### Crystals of two elements compared by volume per atom and density

The table below gives the volume per atom and density of 7 crystals of two elements, calculated with PBEsol in VASP. Do not confuse the mean atomic mass with the calculated values. It is taken from the formula.

| crystal | structure | volume per atom (Å³) | mean atomic mass (u) | density (g/cm³) |
|---|---|---|---|---|
| BiN | P4/nmm | 19.48 | 111.5 | 9.504 |
| CsK3 | Fm-3m | 80.34 | 62.6 | 1.293 |
| K3Ag | Cu3Au type | 45.05 | 56.3 | 2.075 |
| Ge2Sn | antifluorite | 24.81 | 88.0 | 5.889 |
| ZrGe2 | P6/mmm | 18.56 | 78.8 | 7.051 |
| W7S16 | P1 | 18.45 | 78.3 | 7.041 |
| Sc2C | antifluorite | 14.53 | 34.0 | 3.883 |

As a rule, the crystals with a higher mean atomic mass also have a higher density, though the rule is not strict. The tendency does not hold everywhere. Take CsK3 and Sc2C: CsK3 has the higher mean atomic mass, 62.6 u against 34.0 u, but its density of 1.293 g/cm³ is lower than the 3.883 g/cm³ of Sc2C. The comparison of CsK3 and Sc2C shows that mass alone does not set the density. CsK3 has the heavier atoms, yet its volume per atom of 80.34 Å³ exceeds the 14.53 Å³ of Sc2C by enough to make CsK3 the less dense crystal. Of all the crystals listed, BiN has the highest density (9.504 g/cm³) and CsK3 the lowest (1.293 g/cm³).